**Degree of spin polarisation near the Fermi level and density of states near the Fermi level across crystals that contain germanium**

For 11 crystals that contain germanium, the degree of spin polarisation near the Fermi level and density of states near the Fermi level given here were computed with PBE, using SIESTA. Before these calculations, each structure was relaxed with PBEsol.

```
crystal     structure  degree of spin polarisation (%)  DOS within 0.2 eV of the Fermi level (states/eV per atom)
Mn2CoCuGe2      P-6m2                            13.49                                                       0.67
MnAlGe         P4/nmm                            33.36                                                       0.54
MnAgGe         I4/mmm                             1.08                                                       0.38
Mn2CoAuGe2      P-6m2                            29.51                                                       0.79
Mn2CoNiGe2      P-6m2                            16.38                                                       0.74
MgMnGe         P4/nmm                            27.02                                                       0.53
PdRuGe         P4/nmm                             0.02                                                       1.24
CrFeIr4Ge2       R-3m                             9.36                                                       0.81
Mn6GeSnC2      P4/mmm                            38.75                                                       0.73
Co2NiGe       Heusler                            57.32                                                       1.20
LaFeGe          P-62m                            18.72                                                       0.80
```

Across these crystals, knowing the degree of spin polarisation near the Fermi level says little about the density of states near the Fermi level. At 57.32 %, the degree of spin polarisation near the Fermi level of Co2NiGe is the highest listed, whereas that of PdRuGe, at 0.02 %, is the lowest. Calculations of this kind do not show whether all of these crystals can actually be made, and some of them exist only on paper.